Below are the mean nearest-neighbour distances of 8 crystals that contain copper. They were calculated, not measured. The method was PBE, and the program was the unnamed code. The mean atomic mass is not a result of the calculations. It follows from the formula.

```
crystal          structure  mean atomic mass (u)  mean nearest-neighbour distance (Å)
Mn4Fe3Co4Ni4Cu        I4mm                 57.58                                 2.45
CuAg11Sn4             Fmm2                107.81                                 2.94
CoNi5CuPt       I2_12_12_1                 76.38                                 2.49
CuRh2Mo2              I4mm                 92.25                                 2.69
LiTi4CuS8            F-43m                 37.03                                 2.34
Co2CuAuSn2           P-3m1                102.63                                 2.62
LiCuS               P4/nmm                 34.18                                 2.42
Cd4Cu4AsP3           P-43m                 72.64                                 2.60
```

The table shows a tendency. A higher mean atomic mass usually comes with a larger mean nearest-neighbour distance. Compare CoNi5CuPt with Cd4Cu4AsP3. CoNi5CuPt has the higher mean atomic mass of the two, 76.38 u against 72.64 u. Its mean nearest-neighbour distance is still smaller, 2.49 Å against 2.60 Å. This pair is an exception. Sorted by mean nearest-neighbour distance, the table starts with LiTi4CuS8 at 2.34 Å. It ends with CuAg11Sn4 at 2.94 Å. Whether all of these crystals can be made is not settled by calculations of this kind. Some are known only on paper.